Table of formation energy and Poisson's ratio for crystals of three elements

The table contains 11 crystals of three elements. For each crystal it shows the formation energy and Poisson's ratio, calculated with PBEsol in VASP.

```
crystal,formation energy (eV/atom),Poisson's ratio
YZrHf2 (Pmm2),0.083,0.254
Si2Ge3Sn (Cm),0.066,0.222
Hg3PbTe4 (P-43m),-0.093,0.440
TiCuW (P4/nmm),-0.131,0.298
ZnHg2S3 (I-4m2),-0.370,0.360
Cd5Te4Se (I-4),-0.411,0.353
Ga3InN4 (P-4m2),-0.437,0.283
ZrCu2Si2 (I4/mmm),-0.541,0.294
Sr2PdSe3 (Immm),-1.369,0.303
KGaO2 (R-3m),-1.793,0.279
LiNbO3 (cubic perovskite),-2.515,0.281
```

Knowing the formation energy of a crystal in this table does not tell us much about its Poisson's ratio.